## Computed minimum direct gap and ionisation energy for films that contain oxygen

For 9 films that contain oxygen, I calculated the minimum direct gap and ionisation energy with BLYP as implemented in Quantum ESPRESSO. The results are collected in the following table. I took the geometries from a prior relaxation with PBE.

```
crystal         crystal structure                    film  minimum direct gap (eV)  ionisation energy (eV)
Zr3Hf2O10(100)                  –  9 Å, Hf at the surface                      3.0                    5.00
Rb2O(11-20)                  R-3m                  10.7 Å                      0.4                    2.05
BiVO4(110)               I4_1/amd                  10.5 Å                      2.6                    7.51
LuYO3(11-20)                 P3m1                   7.2 Å                      2.9                    4.33
LaYO3(11-20)                 P3m1                   9.5 Å                      3.0                    3.95
Zr3Ti2O10(100)                  –  9 Å, Ti at the surface                      1.7                    5.88
WO3(100)                   P4/ncc                  13.4 Å                      1.1                    8.49
YAl2GaO6(0001)                  –   9 Å, Y at the surface                      1.2                    2.09
ZrO2(100)                P4_2/nmc                   3.6 Å                      3.7                    6.08
```

The minimum direct gap and the ionisation energy do not appear to be related in any clear way here. WO3(100) has the highest ionisation energy in the table, at 8.49 eV, while the lowest ionisation energy, 2.05 eV, belongs to Rb2O(11-20).